Computed work function and mean nearest-neighbour distance of films that contain carbon

This page collects the work function and mean nearest-neighbour distance of 10 films that contain carbon, as calculated with PBE in CP2K.

```
crystal            crystal structure                     film  work function (eV)  mean nearest-neighbour distance (Å)
W5Si5Ge3C2(110)                    –   12 Å, C at the surface               4.510                               2.2931
Zr2Hf7C9(110)                      –  14 Å, Zr at the surface               3.392                               2.2573
Hf7Ta2C9(110)                      –  14 Å, Ta at the surface               4.416                               2.2379
Ta2Nb4C3(10-10)                    –   8 Å, Ta at the surface               3.688                               2.1385
MoC(10-10)                 NiAs type                    7.5 Å               4.658                               2.1356
TiC(001)                   rock salt                   10.7 Å               4.600                               2.1261
Zr2Hf3W5C5(11-20)                  –   8 Å, Zr at the surface               3.281                               2.1120
Ta2VC3(010)                     Immm                    8.7 Å               3.833                               2.0862
NbSiGeC(11-20)                  P3m1                    5.5 Å               3.941                               2.0806
W6C5(110)                       C2/m                    8.7 Å               4.406                               2.0299
```

The work function is largest for MoC(10-10) and smallest for Zr2Hf3W5C5(11-20), at 4.658 eV and 3.281 eV respectively. Across these crystals, the mean nearest-neighbour distance and the work function do not appear to be related in any obvious way. The mean nearest-neighbour distance of Ta2Nb4C3(10-10) and of MoC(10-10) is nearly identical, at 2.1385 Å and 2.1356 Å, yet the work function is 3.688 eV for Ta2Nb4C3(10-10) and 4.658 eV for MoC(10-10).